For 9 crystals of space group P4/mmm, the densities of states near the Fermi level were calculated with PBE in Quantum ESPRESSO and are given below. Geometries were taken from a prior relaxation with PBEsol. The mean atomic mass follows directly from the composition and is not a calculated quantity.

| crystal | mean atomic mass (u) | DOS within 0.2 eV of the Fermi level (states/eV per atom) |
|---|---|---|
| CrMoO6 | 30.5 | 0.43 |
| Al2CoCu | 44.1 | 0.48 |
| Mn3NiO | 47.9 | 1.17 |
| ZrAl6W | 54.6 | 0.36 |
| FeNi | 57.3 | 0.61 |
| MnFeNi6 | 57.9 | 0.72 |
| TaCo6W | 89.8 | 0.92 |
| BaSn2PbSe6 | 105.6 | 0.41 |
| PbBi | 208.1 | 0.51 |

There is no clear relation between density of states near the Fermi level and mean atomic mass in this table. Splitting the table into the 3 crystals that contain nickel and the rest gives mean densities of states near the Fermi level of 0.83 states/eV per atom and 0.52 states/eV per atom. Mn3NiO has the highest density of states near the Fermi level in the table (1.17 states/eV per atom), and ZrAl6W has the lowest density of states near the Fermi level (0.36 states/eV per atom).